# Table of ionisation energy and minimum direct gap for sheets that contain tellurium

For 11 sheets that contain tellurium I computed the ionisation energy and minimum direct gap with optB86b-vdW. The calculations were carried out in VASP 6.6.1, and the table summarizes the results. Before these calculations, I had relaxed all structures with PBE+D3(BJ).

\begin{tabular}{lrrr}
\hline
crystal & form & ionisation energy (eV) & minimum direct gap (eV) \\
\hline
MoTeS & 2 layers & 6.1 & 1.413 \\
W2TeSe3 & 2 layers & 4.6 & 1.274 \\
InTe & turned 180°, Te over Te & 5.3 & 1.214 \\
BiAsTe2Se & single layer & 5.3 & 0.946 \\
GaTe & 4 layers & 4.8 & 0.878 \\
Sb2Te3 & single layer & 4.9 & 0.837 \\
BiSbTe3 & 2 layers & 5.0 & 0.484 \\
BiSbTeSe2 & 3 layers & 5.4 & 0.473 \\
BiSbTe2Se & 2 layers & 5.0 & 0.470 \\
Bi4Te2Se3S & 2 layers & 5.4 & 0.455 \\
Bi2Te3 & 3 layers & 5.1 & 0.449 \\
\hline
\end{tabular}

In this set, the minimum direct gap is largest for MoTeS and smallest for Bi2Te3, at 1.413 eV and 0.449 eV respectively. In this table I find no clear relation between the minimum direct gap and the ionisation energy. Averaged over the 6 crystals that contain bismuth, the minimum direct gap is 0.546 eV. For the other crystals the mean is 1.123 eV.